Crystals of three elements and their band gap, elastic constant C11 and Young's modulus

The table below lists band gap, elastic constant C11 and Young's modulus for 7 crystals of three elements. All values are calculated, using WC in SIESTA 5.4.2.

| crystal | band gap (eV) | C11 (GPa) | Young's modulus (GPa) |
|---|---|---|---|
| Sc2GaN3 (I4/mmm) | 0.347 | 417 | 351.70 |
| BaTaO3 (cubic perovskite) | 0.000 | 388 | 265.94 |
| ZnSnS2 (R-3m) | 0.000 | 109 | 77.75 |
| BaAgBi (P6_3/mmc) | 0.000 | 101 | 64.86 |
| Zn2TeSe (R3m) | 0.540 | 92 | 60.39 |
| Cs2BrCl (Heusler) | 4.926 | 39 | 30.58 |
| Cs2IBr (Heusler) | 4.192 | 29 | 19.14 |

Crystals with a larger band gap mostly have a lower elastic constant C11. It's a tendency, not a rule. It doesn't hold for every pair. Sc2GaN3 has a band gap of 0.347 eV and ZnSnS2 one of 0.000 eV. Still, the elastic constant C11 of Sc2GaN3 (417 GPa) is higher than that of ZnSnS2 (109 GPa).